**Results for crystals of space group Pmma that contain boron: lattice parameter b and lattice parameter a**

This table gives calculated values of the lattice parameter b and lattice parameter a for 9 crystals of space group Pmma that contain boron. The calculations used PBE and were carried out in VASP 6.6.1.

```
crystal      b (Å)  a (Å)
VFeB         2.978   9.93
NbCr5B3      2.988  10.04
CrRuB        2.877  10.53
VRuB         2.954  10.60
Ta2VRu3B3    3.130  10.81
Mn7Zn5B3     2.791  11.09
Ga5Fe7Si2B   2.752  11.09
Fe5Ir7B3     2.810  11.25
Ni2Rh5Ir5B3  2.743  11.67
```

The lattice parameter a ranges from 9.93 Å for VFeB to 11.67 Å for Ni2Rh5Ir5B3. A larger lattice parameter b is, for the most part, accompanied by a smaller lattice parameter a. One deviation concerns Ta2VRu3B3 and VFeB. The lattice parameter b is larger for Ta2VRu3B3, at 3.130 Å against 2.978 Å, but the lattice parameter a of Ta2VRu3B3, 10.81 Å, is larger than that of VFeB, 9.93 Å.